Transverse speed of sound and bulk modulus for a set of crystals of space group C2

Calculations with MACE at the MACE-MPA-0 level have now been completed for 11 crystals of space group C2, and the table gives their transverse speed of sound and bulk modulus.

| crystal | transverse speed of sound (km/s) | bulk modulus (GPa) |
|---|---|---|
| Li2Al2SeS3 | 3.05 | 43.5 |
| ZnAu2SiSe2S2 | 1.42 | 45.1 |
| Ga5Sb3N2 | 1.90 | 54.0 |
| Al8Sb4As3P | 2.81 | 63.4 |
| Ga3InB2P6 | 3.20 | 78.6 |
| La2TaNbO8 | 2.59 | 111.9 |
| Lu2TaNbO8 | 2.86 | 159.0 |
| TiNbSi2Ge2 | 4.25 | 172.7 |
| HfTi5C2N2 | 3.98 | 203.8 |
| Ta3NbP4 | 3.53 | 211.9 |
| Mo3Si4Ge2 | 4.41 | 220.8 |

Crystals with a higher transverse speed of sound mostly have a higher bulk modulus as well, though not in every case. Against this trend, Li2Al2SeS3 has a higher transverse speed of sound than La2TaNbO8 (3.05 km/s and 2.59 km/s), but its bulk modulus of 43.5 GPa is lower than the 111.9 GPa of La2TaNbO8.

Taking the 4 crystals that contain niobium separately, their mean bulk modulus is 163.9 GPa, and that of the others 101.3 GPa. For Al8Sb4As3P and Lu2TaNbO8, the transverse speed of sound is about the same (2.81 km/s, 2.86 km/s), while the bulk modulus differs clearly (63.4 GPa, 159.0 GPa). Among these crystals, Mo3Si4Ge2 has the highest bulk modulus (220.8 GPa) and Li2Al2SeS3 the lowest (43.5 GPa).